### Calculated defect formation energy, outward shift of the neighbours and maximum shift of a host atom of point defects in crystals that contain tantalum

This table collects calculated defect formation energy, outward shift of the neighbours and maximum shift of a host atom for 11 point defects in crystals that contain tantalum, obtained with MACE-MPA-0 as implemented in MACE.

```json
[
  {"crystal": "TaCu3Se4", "crystal structure": "P-43m", "defect": "Se vacancy, cell of 31 atoms", "defect formation energy (eV)": 3.14, "mean outward shift of neighbours (Å)": 0.174, "max. shift of a host atom (Å)": 0.2},
  {"crystal": "BaTaSbO6", "crystal structure": "P312", "defect": "O vacancy, cell of 26 atoms", "defect formation energy (eV)": 3.63, "mean outward shift of neighbours (Å)": 0.135, "max. shift of a host atom (Å)": 0.5},
  {"crystal": "Ta3NbN4O4", "crystal structure": "Cm", "defect": "O vacancy (site 4 of 4), cell of 35 atoms", "defect formation energy (eV)": 5.13, "mean outward shift of neighbours (Å)": 0.123, "max. shift of a host atom (Å)": 0.2},
  {"crystal": "HfTa4C5", "crystal structure": "C2/m", "defect": "C vacancy (next to 6 Ta), cell of 29 atoms", "defect formation energy (eV)": 0.66, "mean outward shift of neighbours (Å)": 0.054, "max. shift of a host atom (Å)": 0.1},
  {"crystal": "LuScTa2O8", "crystal structure": "C2", "defect": "O vacancy (site 1 of 4), cell of 23 atoms", "defect formation energy (eV)": 5.90, "mean outward shift of neighbours (Å)": 0.036, "max. shift of a host atom (Å)": 0.3},
  {"crystal": "TaWMo2N4", "crystal structure": "P3m1", "defect": "Mo-on-W antisite, cell of 32 atoms", "defect formation energy (eV)": -0.48, "mean outward shift of neighbours (Å)": 0.003, "max. shift of a host atom (Å)": 0.3},
  {"crystal": "Ta2AlC", "crystal structure": "P6_3/mmc", "defect": "Al vacancy, cell of 31 atoms", "defect formation energy (eV)": 2.68, "mean outward shift of neighbours (Å)": -0.005, "max. shift of a host atom (Å)": 0.0},
  {"crystal": "TaNbWC3", "crystal structure": "I4mm", "defect": "W-on-Ta antisite, cell of 30 atoms", "defect formation energy (eV)": 1.79, "mean outward shift of neighbours (Å)": -0.006, "max. shift of a host atom (Å)": 0.1},
  {"crystal": "TiTa3C4", "crystal structure": "Pm-3m", "defect": "Ti-on-Ta antisite, cell of 32 atoms", "defect formation energy (eV)": -0.68, "mean outward shift of neighbours (Å)": -0.016, "max. shift of a host atom (Å)": 0.0},
  {"crystal": "TaWMo2", "crystal structure": "Heusler", "defect": "Mo-on-Ta antisite, cell of 32 atoms", "defect formation energy (eV)": 0.39, "mean outward shift of neighbours (Å)": -0.021, "max. shift of a host atom (Å)": 0.0},
  {"crystal": "TaWSi4", "crystal structure": "C2/m", "defect": "W vacancy, cell of 35 atoms", "defect formation energy (eV)": 2.94, "mean outward shift of neighbours (Å)": -0.021, "max. shift of a host atom (Å)": 0.0}
]
```

Crystals with a larger outward shift of the neighbours mostly have a larger maximum shift of a host atom as well. One case against the tendency: the Se vacancy in TaCu3Se4, with a larger outward shift of the neighbours than the O vacancy in LuScTa2O8 (0.174 Å against 0.036 Å), has a maximum shift of a host atom of 0.2 Å, which is smaller than the 0.3 Å of the O vacancy in LuScTa2O8.

Each defect is neutral, and its energy is given for atoms exchanged with the pure elements.